### Crystals that contain tin: density, minimum direct gap and effective electron mass

The table below holds 16 crystals that contain tin. Its columns give the density, minimum direct gap and effective electron mass. The values come from calculations with r2SCAN+D3(BJ) in the unnamed plane-wave code. The mean atomic mass follows from the formula, not from the calculations.

| crystal | density (g/cm³) | minimum direct gap (eV) | mean atomic mass (u) | electron mass (mₑ) |
|---|---|---|---|---|
| SnSiO4 (Cmmm) | 5.96 | 3.11 | 35 | 0.302 |
| ZrSnSe2S2 (P3m1) | 4.91 | 1.57 | 72 | 0.458 |
| GeSn2N4 (P2_1/m) | 5.77 | 1.04 | 52 | 0.154 |
| Si3SnO8 (Immm) | 5.21 | 4.66 | 28 | 0.368 |
| HfSnS4 (P-3m1) | 5.19 | 2.04 | 71 | 0.647 |
| Ag2SnSeS2 (Cmc2_1) | 5.26 | 0.47 | 80 | 0.092 |
| Sn2SeS3 (P-3m1) | 4.78 | 1.64 | 69 | 0.459 |
| GeSnSe2S2 (P3m1) | 4.98 | 0.95 | 69 | 0.367 |
| WSnO5 (I4mm) | 4.93 | 2.97 | 55 | 1.281 |
| Sn3Se5S (Cm) | 5.60 | 1.08 | 87 | 0.343 |
| SnH9C3Cl (P2_1/m) | 2.04 | 5.20 | 14 | 0.577 |
| Cd2SiSnO6 (R3) | 6.75 | 2.47 | 47 | 0.251 |
| ZnSn3O4 (I4mm) | 6.03 | 2.22 | 61 | 0.333 |
| SnH22C16Br6N2F2 (P-1) | 2.43 | 2.51 | 18 | 2.574 |
| FeSn2C6N6 (P-3) | 3.17 | 3.92 | 30 | 1.933 |
| SnS2 (CdI2 type) | 4.40 | 2.24 | 61 | 0.456 |

- Of all crystals in the table, SnH9C3Cl has the largest minimum direct gap, at 5.20 eV. The smallest minimum direct gap belongs to Ag2SnSeS2, at 0.47 eV.
- Crystals with a larger minimum direct gap mostly have a lower mean atomic mass. This is a tendency, not a strict rule.
- Compare HfSnS4 with GeSn2N4. The minimum direct gap of HfSnS4 is larger, 2.04 eV against 1.04 eV. But the mean atomic mass of HfSnS4 is higher, 71 u against 52 u.
- Consider the 3 crystals that contain carbon. Their minimum direct gap averages 3.88 eV. For all other crystals, the average is 2.04 eV.